### Electron affinity and surface energy calculated for films with (110) faces that contain oxygen

For 16 films with (110) faces that contain oxygen we calculated the electron affinity and surface energy with PBEsol, using GPAW. The results are collected in the table below.

| crystal | crystal structure | film | electron affinity (eV) | surface energy (J/m²) |
|---|---|---|---|---|
| RbAuO(110) | I4/mmm | 20.9 Å | 1.841 | 0.2 |
| MgO(110) | rock salt | 10.4 Å | 2.555 | 2.3 |
| Sc2Si2O7(110) | C2/m | 5.1 Å | 3.281 | 1.0 |
| NaAgO(110) | half-Heusler | 5.9 Å | 3.384 | 0.3 |
| LuNbO4(110) | I4_1/amd | 7.6 Å | 3.844 | 0.8 |
| MoSnO4(110) | I4_1md | 4.7 Å | 3.929 | 0.3 |
| ZrTiO4(110) | C2/m | 7.3 Å | 4.003 | 0.6 |
| Cu4SO(110) | P-43m | 6.4 Å | 4.692 | 0.6 |
| V2Cd2O7(110) | C2/m | 16.3 Å | 4.698 | 0.5 |
| Ge2N2O(110) | Cmc2_1 | 4.9 Å | 4.719 | 1.4 |
| YVO4(110) | I4_1/amd | 7.5 Å | 4.795 | 0.8 |
| ZrSiO4(110) | F-43m | 8.8 Å | 4.796 | 1.5 |
| Zn2SO(110) | P4/mmm | 9.5 Å | 4.896 | -0.1 |
| Cd2As2O7(110) | C2/m | 10.9 Å | 5.321 | 0.5 |
| CdO(110) | zinc blende | 10.7 Å | 5.388 | 0.8 |
| GeSnO4(110) | I4_1md | 6.9 Å | 6.220 | 1.1 |

At 2.3 J/m², the surface energy of MgO(110) is the highest in the set. The lowest value, -0.1 J/m², belongs to Zn2SO(110). We find no evident correlation between the electron affinity and the surface energy across these crystals.